**Computed minimum direct gaps of crystals that contain selenium**

Gathered in the table are 20 crystals that contain selenium, together with their minimum direct gaps as calculated with VASP 6.6.1 using HSE03. The structures had been optimised beforehand with PBE+D3(BJ), a different method from that of the present calculations. Mean atomic masses are included for reference and follow from the formulas rather than from any calculation.

| crystal | mean atomic mass (u) | minimum direct gap (eV) |
|---|---|---|
| TaVSe5 (Pm) | 89.5 | 0.76 |
| SbAsTeSe2 (R3m) | 96.4 | 0.46 |
| SiSeS (P3m1) | 46.4 | 2.05 |
| ZrSe2 (CdI2 type) | 83.1 | 1.49 |
| HfSe2 (Pa-3) | 112.1 | 0.62 |
| Al2TeSe (R3m) | 65.1 | 1.86 |
| GaIn3Te2Se2 (P3m1) | 103.4 | 0.67 |
| MoSeS (P-6m2) | 69.0 | 1.19 |
| Hf3PtSe5S3 (P3m1) | 101.8 | 1.41 |
| Sb2TeSe2 (R-3m) | 105.8 | 0.31 |
| Hf3SnSe5S3 (P3m1) | 95.4 | 1.47 |
| Ga2TeSe (R3m) | 86.5 | 0.81 |
| Hf5Se8S2 (P-3m1) | 105.9 | 1.79 |
| Bi2Sb2Se3S3 (R3m) | 99.5 | 0.60 |
| Bi2Se3 (R-3m) | 131.0 | 0.46 |
| ZrHfSe4 (P2_1/m) | 97.6 | 0.79 |
| SnSe2 (CdI2 type) | 92.2 | 1.36 |
| SiSe2 (Ibam) | 62.0 | 2.48 |
| MoSeS (R3m) | 69.0 | 1.98 |
| InSe (C2/m) | 96.9 | 1.60 |

Of the crystals in the table, SiSe2 has the largest minimum direct gap, at 2.48 eV, while Sb2TeSe2 has the smallest, at 0.31 eV. In most of these crystals a larger minimum direct gap is matched by a lower mean atomic mass, although this holds as a tendency rather than a rule.

One pair that goes against it is Hf5Se8S2 and TaVSe5. Although Hf5Se8S2 has the larger minimum direct gap, 1.79 eV compared with 0.76 eV, its mean atomic mass of 105.9 u is higher than the 89.5 u of TaVSe5. Another case runs against the tendency. Although the minimum direct gap of InSe (1.60 eV) is larger than that of MoSeS (P-6m2) (1.19 eV), its mean atomic mass, at 96.9 u, is higher than the 69.0 u found for MoSeS (P-6m2).